# Volume per atom, band gap and density for crystals that contain scandium

This table holds 17 crystals that contain scandium. Its columns give the volume per atom, band gap and density. All values came from optPBE-vdW calculations in VASP.

\begin{tabular}{lrrrr}
\hline
crystal & structure & volume per atom (Å³) & band gap (eV) & density (g/cm³) \\
\hline
ScZr3S4 & Pm-3m & 18.109 & 0.00 & 5.12 \\
ScInGe2Te5 & P3m1 & 30.353 & 0.00 & 5.73 \\
ScMn3S4 & R-3m & 17.343 & 0.00 & 4.05 \\
Y3ScS4 & Pm-3m & 20.635 & 0.00 & 4.42 \\
ScGe2BiTe5 & R3m & 32.031 & 0.15 & 5.97 \\
ScGe2BiSe5 & R3m & 26.817 & 0.21 & 5.46 \\
ScGe2SbTe5 & P3m1 & 30.407 & 0.46 & 5.76 \\
Sc2TeSe2 & R3m & 26.738 & 0.50 & 4.66 \\
ScGe2BiTe5 & P3m1 & 31.020 & 0.69 & 6.17 \\
Sc3AgAs2Te2 & P-4m2 & 29.279 & 0.89 & 4.59 \\
Sc2InCu3O6 & C2/m & 13.582 & 1.74 & 5.01 \\
ScN & P4\_2/mnm & 15.076 & 2.07 & 3.25 \\
Sc3AlN4 & Amm2 & 14.114 & 2.32 & 3.20 \\
CuScO2 & R-3m & 13.152 & 2.34 & 4.43 \\
LaScAu2O4 & C2/m & 16.958 & 2.41 & 7.86 \\
ScAlN2 & Cmmm & 13.125 & 2.49 & 3.16 \\
ScAl3N4 & Amm2 & 12.080 & 3.08 & 3.13 \\
\hline
\end{tabular}

- Band gap and volume per atom tended to move in opposite directions. A larger band gap usually came with a smaller volume per atom.
- ScGe2BiTe5 (P3m1) went against this. Its band gap was larger than that of ScZr3S4 (0.69 eV against 0.00 eV). Yet its volume per atom was larger: 31.020 Å³ against 18.109 Å³.
- The mean band gap was 2.63 eV for the 3 crystals that contain aluminium. It was 0.82 eV for all other crystals.

The results did not tell us which crystals can be made. Some of them exist only on paper.